Below are volume per atom and density of 14 crystals that contain yttrium, calculated with PBE using VASP.

| crystal | volume per atom (Å³) | density (g/cm³) |
|---|---|---|
| Lu2YN3 (Immm) | 13.859 | 9.6 |
| YSc4GaN6 (P2/c) | 11.879 | 4.9 |
| YGaBi2 (P3m1) | 39.369 | 6.1 |
| YSc4N5 (Immm) | 12.197 | 4.6 |
| YCu (CsCl type) | 21.116 | 6.0 |
| CsYHf2O6 (P4/mmm) | 14.133 | 7.9 |
| LaYAl6 (P-6m2) | 21.055 | 3.8 |
| Y2Zn4CoPb4 (Pmm2) | 22.405 | 8.9 |
| Y3Sc4N7 (R3m) | 12.890 | 5.0 |
| Y2Zn17 (R-3m) | 16.124 | 7.0 |
| LaY3Al8 (I-42d) | 20.908 | 4.1 |
| La2YAl3O9 (Cmmm) | 10.791 | 6.1 |
| Y3In2BN6 (P4mm) | 13.504 | 6.1 |
| LaY2ScO6 (P3m1) | 13.838 | 5.5 |

At 39.369 Å³, the volume per atom of YGaBi2 is the largest here. The volume per atom of La2YAl3O9, 10.791 Å³, is the smallest. The volume per atom says little about the density here. The density follows from mean atomic mass over volume per atom. Taking the mass in u and the volume in Å³, a factor of 1.6605 converts to g/cm³. Lu2YN3 and LaY2ScO6 have nearly the same volume per atom (13.859 Å³, 13.838 Å³) but clearly different density: 9.6 g/cm³ vs 5.5 g/cm³. The volume per atom averages 12.866 Å³ over the 5 crystals that contain nitrogen and 19.971 Å³ over the rest.